Defect formation energy and outward shift of the neighbours computed for molybdenum vacancies

The table below lists the defect formation energy and outward shift of the neighbours of 7 molybdenum vacancies, calculated with MACE-MPA-0 in MACE.

| crystal | crystal structure | defect | defect formation energy (eV) | mean outward shift of neighbours (Å) |
|---|---|---|---|---|
| RuMo3Si8 | Cmmm | Mo vacancy (site 1 of 2), cell of 23 atoms | 1.9 | -0.121 |
| Al8Mo3 | C2/m | Mo vacancy (12-fold site), cell of 32 atoms | 0.5 | -0.025 |
| WMo | CsCl type | Mo vacancy, cell of 31 atoms | 3.6 | -0.024 |
| NbMoN2 | P3m1 | Mo vacancy (site 2 of 2), cell of 31 atoms | 1.0 | 0.028 |
| TaWMoN3 | P3m1 | Mo vacancy, cell of 23 atoms | 0.8 | 0.044 |
| TiMoN2 | P6_3/mmc | Mo vacancy, cell of 31 atoms | 1.7 | 0.047 |
| WMoN2 | P3m1 | Mo vacancy, cell of 35 atoms | 1.2 | 0.053 |

Knowing the defect formation energy of a crystal in this table says little about its outward shift of the neighbours. The defect formation energy ranges from 0.5 eV for the Mo vacancy in Al8Mo3 to 3.6 eV for the Mo vacancy in WMo. The defects carry no charge. Atoms added or removed are exchanged with the pure elements.